Overview of the calculated density, lattice parameter a and lattice parameter b of crystals of space group C222 that contain ruthenium

Calculations with PBEsol in VASP 6.6.1 were carried out for 9 crystals of space group C222 that contain ruthenium. The resulting density, lattice parameter a and lattice parameter b are summarized in the table.

| crystal | density (g/cm³) | a (Å) | b (Å) |
|---|---|---|---|
| Hf2CoRu3Si4 | 9.437 | 5.59 | 9.355 |
| Hf2TiRuO8 | 6.933 | 5.53 | 9.921 |
| ZrHfRu2O8 | 6.433 | 5.52 | 10.172 |
| TiV2RuO8 | 4.785 | 5.36 | 9.151 |
| NiCu2Ru3Mo2 | 10.851 | 5.21 | 7.719 |
| NiCu2Ir2Ru3 | 14.174 | 5.20 | 7.561 |
| Co2NiCu2Ru3 | 10.714 | 5.08 | 7.282 |
| Al8Cu2PtRu | 5.851 | 5.00 | 8.497 |
| Al8Cu3Ru | 4.754 | 4.91 | 8.456 |

In most cases, the lattice parameter b is larger where the lattice parameter a is larger. The tendency does not hold for Hf2CoRu3Si4 and ZrHfRu2O8. With a lattice parameter a of 5.59 Å, Hf2CoRu3Si4 exceeds ZrHfRu2O8 (5.52 Å), but its lattice parameter b, 9.355 Å, is smaller than that of ZrHfRu2O8, 10.172 Å. The largest lattice parameter b in the table is found for ZrHfRu2O8 (10.172 Å), and the smallest lattice parameter b for Co2NiCu2Ru3 (7.282 Å). A mean lattice parameter b of 7.903 Å is obtained for the 5 crystals that contain copper, and one of 9.650 Å for the rest.